### The volume per atom, band gap and density of crystals that contain zinc

The values in the table below are the volume per atom, band gap and density of 18 crystals that contain zinc, calculated with r2SCAN using the unnamed code.

```
crystal,volume per atom (Å³),band gap (eV),density (g/cm³)
MgZnS2 (P4/mmm),16.92,0.19,3.77
Zn3Be2SeS4 (R3m),18.11,2.69,3.86
MgZn2Ge3O6 (P3m1),15.14,0.62,4.29
Cu2ZnSnS4 (I-4),19.82,0.47,4.60
CaZn3O4 (R3m),13.06,1.47,4.77
Zn3TeSeS (Imm2),23.46,1.61,5.13
MgZnCd2Te4 (Pm),33.14,1.58,5.17
SrZn2Sb2 (P-3m1),27.22,0.00,5.64
ZnCd3Te4 (P3m1),33.58,1.18,5.64
Zn5CuO6 (Cm),11.74,0.00,5.73
Zn4Si3GeO12 (R3),8.65,3.95,5.86
Zn4CdTe4Se (R-3m),23.41,0.00,6.83
ZnHg2TeS2 (Imm2),26.60,0.19,6.85
ZnCdIN (R3m),18.91,0.00,7.00
ZnCd3Pb2Se6 (P4/mmm),24.64,0.00,7.25
La2ZnPd2Sn (Pc),23.88,0.00,7.82
Zn3Ag3Ge2 (Pmm2),16.54,0.00,8.34
ZnCd2Pd (Pmm2),17.25,0.00,9.55
```

The band gap and the density broadly run against each other here, so that a larger band gap usually comes with a lower density. An example that does not follow the pattern is Zn4Si3GeO12, whose band gap of 3.95 eV exceeds the 0.19 eV of MgZnS2, while the density of Zn4Si3GeO12 (5.86 g/cm³) is higher than that of MgZnS2 (3.77 g/cm³). The mean density is 4.41 g/cm³ for the 3 crystals that contain magnesium and 6.32 g/cm³ for all the others. Of all the crystals in the table, ZnCd2Pd has the highest density, at 9.55 g/cm³, while MgZnS2 has the lowest, at 3.77 g/cm³.